The table lists 9 crystals that contain silver together with their bulk modulus and volume per atom, as calculated with PBE+D3(BJ) in CP2K.

| crystal | structure | bulk modulus (GPa) | volume per atom (Å³) |
|---|---|---|---|
| Cs2LiAgCl4 | P4mm | 19 | 30.3 |
| Li3Ag | Fm-3m | 32 | 15.4 |
| AgBr | zinc blende | 32 | 30.1 |
| TlAg | CsCl type | 53 | 22.3 |
| LiAgSe | half-Heusler | 54 | 19.3 |
| LiAgS | half-Heusler | 61 | 17.0 |
| Ag2Bi3 | P-3m1 | 62 | 27.1 |
| LiAlAg2 | Heusler | 88 | 15.0 |
| ZnAg | CsCl type | 111 | 15.3 |

As a rough rule here, the larger the volume per atom, the lower the bulk modulus. Ag2Bi3 and Li3Ag go against this. The volume per atom of Ag2Bi3 is larger (27.1 Å³ versus 15.4 Å³), but its bulk modulus, 62 GPa, is higher than the 32 GPa of Li3Ag. The bulk modulus ranges from 19 GPa for Cs2LiAgCl4 up to 111 GPa for ZnAg. The volume per atom barely separates Li3Ag from ZnAg, at 15.4 Å³ and 15.3 Å³, while the bulk modulus does, at 32 GPa and 111 GPa.